I used GPAW with PBE to calculate the band gap, electron affinity and ionisation energy of 17 films with (100) faces. The table collects the results. I had relaxed the crystal structures with PBEsol before these calculations.

| crystal | crystal structure | film | band gap (eV) | electron affinity (eV) | ionisation energy (eV) |
|---|---|---|---|---|---|
| Zr4As4C(100) | I4/mmm | 9.3 Å | 0.23 | 4.172 | 4.41 |
| IrSbTe(100) | Pca2_1 | 16.0 Å | 0.25 | 4.535 | 4.79 |
| TiWO4(100) | Imm2 | 4.0 Å | 0.44 | 4.082 | 4.52 |
| GaInTeS(100) | Pmn2_1 | 8.2 Å | 0.50 | 4.879 | 5.38 |
| Al2Ga3Sb5(100) | Imm2 | 8.7 Å | 0.67 | 3.814 | 4.49 |
| Al4GaP5(100) | I-4 | 4.3 Å | 0.72 | 5.045 | 5.77 |
| CaPbH4(100) | Pmn2_1 | 9.0 Å | 0.80 | 2.352 | 3.15 |
| AlIn2As3(100) | I-4m2 | 8.4 Å | 1.03 | 3.960 | 4.99 |
| Te8Se(100) | C2 | 3.7 Å | 1.04 | 3.927 | 4.96 |
| Ga2InSb3(100) | Imm2 | 4.4 Å | 1.05 | 3.554 | 4.60 |
| TiGeO4(100) | Cmmm | 9.6 Å | 1.14 | 6.310 | 7.45 |
| GaInP2(100) | Pmn2_1 | 8.0 Å | 1.76 | 3.706 | 5.47 |
| TiO2(100) | rutile | 6.9 Å | 2.05 | 5.714 | 7.76 |
| GeO2(100) | P4_12_12 | 7.4 Å | 2.74 | 4.769 | 7.51 |
| AlGaO3(100) | C2/m | 17.7 Å | 3.29 | 3.756 | 7.04 |
| ZrSiO4(100) | I-4m2 | 3.7 Å | 3.78 | 3.526 | 7.31 |
| CsScF4(100) | I-4m2 | 16.2 Å | 5.58 | 2.325 | 7.91 |

Of the crystals listed, CsScF4(100) has the largest band gap (5.58 eV) and Zr4As4C(100) the smallest band gap (0.23 eV). I find that a larger band gap usually goes with a higher ionisation energy here. The tendency does not hold for CaPbH4(100) and IrSbTe(100). The band gap of CaPbH4(100) is larger (0.80 eV against 0.25 eV), but its ionisation energy (3.15 eV) is lower than that of IrSbTe(100) (4.79 eV).